## Calculated bulk modulus, Young's modulus and formation energy of crystals that contain lutetium

Here we give the bulk modulus, Young's modulus and formation energy of 7 crystals that contain lutetium. The values come from PBEsol calculations in GPAW.

\begin{tabular}{lrrrr}
\hline
crystal & structure & bulk modulus (GPa) & Young's modulus (GPa) & formation energy (eV/atom) \\
\hline
LuTaO4 & Cmmm & 196 & 227.6 & -3.167 \\
LaLuO3 & P6\_3/mmc & 140 & 157.1 & -3.502 \\
LuYV2O8 & I-4m2 & 142 & 141.1 & -3.025 \\
Lu2MgGa & Heusler & 62 & 87.1 & -0.301 \\
LuGaIn2 & P4/mmm & 69 & 84.0 & -0.415 \\
LuCdSn & half-Heusler & 58 & 27.1 & -0.178 \\
LuHgSn & half-Heusler & 64 & 5.6 & -0.296 \\
\hline
\end{tabular}

Of all crystals here, LuTaO4 has the highest bulk modulus. Its value is 196 GPa. The lowest bulk modulus belongs to LuCdSn, with 58 GPa. The table shows a trend. When the bulk modulus is higher, the formation energy is mostly lower. LaLuO3 and LuTaO4 are a counterexample. With 196 GPa against 140 GPa, LuTaO4 has the higher bulk modulus. But its formation energy is higher: −3.167 eV/atom, against −3.502 eV/atom for LaLuO3. The mean bulk modulus is 159 GPa for the 3 crystals that contain oxygen, and 63 GPa for the rest.